Using MACE with MACE-MPA-0, the surface energy and mean nearest-neighbour distance were calculated for 14 films that contain indium. The table shows the results.

```
crystal           crystal structure    film  surface energy (J/m²)  mean nearest-neighbour distance (Å)
InPtSn(010)                    Pmmn   4.5 Å                   0.66                               2.7463
Ga2In3As5(11-20)                R3m   4.2 Å                   0.41                               2.5170
ScInPdPt(110)                 F-43m   9.2 Å                   1.01                               2.7714
InAs(110)               zinc blende   6.6 Å                   0.49                               2.6454
In2O3(100)                     C2/m  19.3 Å                   0.51                               2.0942
InPt3(311)               Cu3Au type   3.6 Å                   1.43                               2.6885
GaIn2Sb2P(010)                 Imm2  13.3 Å                   0.37                               2.6078
MgIn(110)                    P4/mmm   6.9 Å                   0.50                               3.1611
In4CuAg(100)                   I422  13.7 Å                   0.49                               2.8100
Al3In2P5(100)                  Imm2   6.0 Å                   0.71                               2.3769
AlIn2Sb3(100)                 I-4m2   4.5 Å                   0.37                               2.7543
Ga3InN4(010)                     Cm   8.3 Å                   1.38                               1.9408
GaInSb2(11-20)                 P3m1   4.4 Å                   0.33                               2.6882
AlGaInAs3(010)                 Imm2   8.3 Å                   0.52                               2.5020
```

- Looking at the mean nearest-neighbour distance column, the largest value belongs to MgIn(110) (3.1611 Å) and the smallest to Ga3InN4(010) (1.9408 Å).
- No clear connection between mean nearest-neighbour distance and surface energy appears among the crystals listed.
- Similar mean nearest-neighbour distance does not mean similar surface energy. For ScInPdPt(110) and In4CuAg(100) the mean nearest-neighbour distance is 2.7714 Å and 2.8100 Å, the surface energy 1.01 J/m² and 0.49 J/m².